Point defects in crystals that contain oxygen and their change in volume per atom and distance to the site's neighbours

The following table gathers calculated change in volume per atom and distance to the site's neighbours for 10 point defects in crystals that contain oxygen. The calculations were performed in UPET at the PET-MAD-S 1.6 level.

\begin{tabular}{lrrrr}
\hline
crystal & crystal structure & defect & change in volume (\%) & mean distance to neighbours (Å) \\
\hline
HfWO4 & Cmmm & Si-doped, cell of 24 atoms & -5.1 & 1.8066 \\
BaBiO3 & C2/m & 12.5\% As & -2.7 & 1.8927 \\
BaTiO3 & Amm2 & 25\% Ni, +1\% biaxial strain in the (001) plane & -1.6 & 1.9638 \\
WGeO5 & Pmma & Nb-doped, cell of 28 atoms & 1.0 & 2.0505 \\
ReMoO6 & P4mm & 8.33\% F & 1.3 & 2.0433 \\
Sc2GaInO6 & R3 & Sn-doped, cell of 40 atoms & 1.5 & 2.0804 \\
TiO2 & P2\_1/c & Zr-doped, cell of 24 atoms & 3.4 & 2.1251 \\
ZnAl2O4 & spinel & Sn-doped, cell of 28 atoms & 4.2 & 2.0654 \\
IrO2 & Pa-3 & 12.5\% P & 7.8 & 1.9947 \\
Ba2PbO4 & I4/mmm & 25\% Cl & 29.3 & 2.6276 \\
\hline
\end{tabular}

On the whole, crystals with a larger change in volume per atom also have a larger distance to the site's neighbours, though the tendency is not without exceptions. Compare IrO2 with 12.5% P with Sn-doped Sc2GaInO6: the change in volume per atom is larger for IrO2 with 12.5% P (7.8 %, against 1.5 %), whereas the distance to the site's neighbours is smaller (1.9947 Å, against 2.0804 Å). Of the crystals in the table, Ba2PbO4 with 25% Cl has the largest change in volume per atom, at 29.3 %, and Si-doped HfWO4 the smallest, at -5.1 %.